This table collects PBE results for the net spin moment per atom, formation energy and volume per atom of 11 crystals of space group P6_3mc. I performed the calculations with VASP 6.6.1. Unlike the other columns, the mean atomic mass requires no calculation and is derived from the formula alone.

```
crystal,net moment per atom (μB),mean atomic mass (u),formation energy (eV/atom),volume per atom (Å³)
Ca3Mg3FeP4,0.21,33.9,-0.744,20.5
Lu8Ga3Co,0.00,139.0,-0.428,23.4
Na6MnAs4,0.09,44.8,-0.336,24.9
La6LuNi3,0.00,118.5,-0.249,27.7
ScTaFe4,0.97,74.9,-0.218,13.5
Nb2VFe9,1.08,61.6,-0.078,12.5
Nb2VCo9,0.52,63.9,-0.052,12.1
Nb2CrCo9,1.10,64.0,-0.043,12.2
Nb2CrFeCo8,1.20,63.8,-0.015,12.3
Cr6Al3Ga2,0.00,48.4,0.015,14.2
Cr3BC2,0.00,31.8,0.312,9.5
```

A larger volume per atom mostly goes along with a lower formation energy in this set. An exception is found for La6LuNi3 and Ca3Mg3FeP4: the volume per atom of La6LuNi3 is larger (27.7 Å³ against 20.5 Å³), yet its formation energy is higher (−0.249 eV/atom against −0.744 eV/atom). I find the highest formation energy for Cr3BC2 and the lowest for Ca3Mg3FeP4, at 0.312 eV/atom and −0.744 eV/atom respectively. The 4 crystals that contain chromium have a mean formation energy of 0.067 eV/atom, against −0.301 eV/atom for the rest.